The table lists entropy at 298 K and maximum zone-centre phonon frequency without LO shift for 12 crystals that contain magnesium. All values were calculated with PET-OMAD-S in UPET.

\begin{tabular}{lrrr}
\hline
crystal & structure & entropy at 298 K (J/(K·mol of atoms)) & max. phonon at Γ, no LO shift (cm⁻¹) \\
\hline
MgAuSn & half-Heusler & 39 & 212 \\
MgCdTe2 & R3m & 43 & 245 \\
MgSc & CsCl type & 32 & 258 \\
MgZn2TeSe2 & P3m1 & 37 & 278 \\
MgCd2Se3 & P3m1 & 41 & 282 \\
MgZnSe2 & P3m1 & 36 & 288 \\
MgZn2Se3 & I-4m2 & 36 & 315 \\
Mg2TeS & P3m1 & 34 & 338 \\
MgO & wurtzite & 15 & 525 \\
MgCdGe2O6 & R3 & 17 & 675 \\
MgSnB2O6 & R-3 & 13 & 1222 \\
MgSO4 & Cmcm & 15 & 1243 \\
\hline
\end{tabular}

Sorting by the maximum zone-centre phonon frequency without LO shift roughly sorts the crystals by the entropy at 298 K in reverse. MgZnSe2 and MgSc go against the tendency. The maximum zone-centre phonon frequency without LO shift is higher for MgZnSe2, at 288 cm⁻¹ against 258 cm⁻¹. Its entropy at 298 K is still higher, at 36 J/(K·mol of atoms) against 32 J/(K·mol of atoms). Of all entries, MgSO4 has the highest maximum zone-centre phonon frequency without LO shift (1243 cm⁻¹). MgAuSn has the lowest (212 cm⁻¹). For the 4 crystals that contain oxygen, the mean maximum zone-centre phonon frequency without LO shift is 916 cm⁻¹. For the rest it is 277 cm⁻¹.